A table of net spin moment per atom and density of states near the Fermi level for crystals of two elements

For 9 crystals of two elements, the following table gives the net spin moment per atom and density of states near the Fermi level as calculated with PBE in CP2K 2026.2. The crystal structures had been relaxed beforehand with PBEsol. The mean atomic mass is included for reference and follows from the formula alone.

```
crystal              net moment per atom (μB)  DOS within 0.2 eV of the Fermi level (states/eV per atom)  mean atomic mass (u)
MoO2 (P4_2/mnm)                          0.00                                                      1.158                  42.6
CrNi3 (I4/mmm)                           0.00                                                      1.112                  57.0
CoRu (Cmmm)                              0.00                                                      2.691                  80.0
LuCo2 (cubic Laves)                      0.64                                                      1.034                  97.6
NiO (rock salt)                          0.92                                                      0.418                  37.3
FePt3 (Cmmm)                             1.02                                                      0.934                 160.3
CoPd (P4/mmm)                            1.13                                                      1.129                  82.7
Co2Pd (P-3m1)                            1.26                                                      0.811                  74.8
Fe2Ni (C2/m)                             1.89                                                      0.802                  56.8
```

CrNi3 and CoPd are almost twins in density of states near the Fermi level (1.112 states/eV per atom and 1.129 states/eV per atom) but not in net spin moment per atom, where they reach 0.00 μB and 1.13 μB. As a rule of thumb, the net spin moment per atom tends to be smaller where the density of states near the Fermi level is higher. There are exceptions. Not every crystal fits, though. CoPd has a higher density of states near the Fermi level than LuCo2 (1.129 states/eV per atom against 1.034 states/eV per atom), yet a larger net spin moment per atom (1.13 μB against 0.64 μB).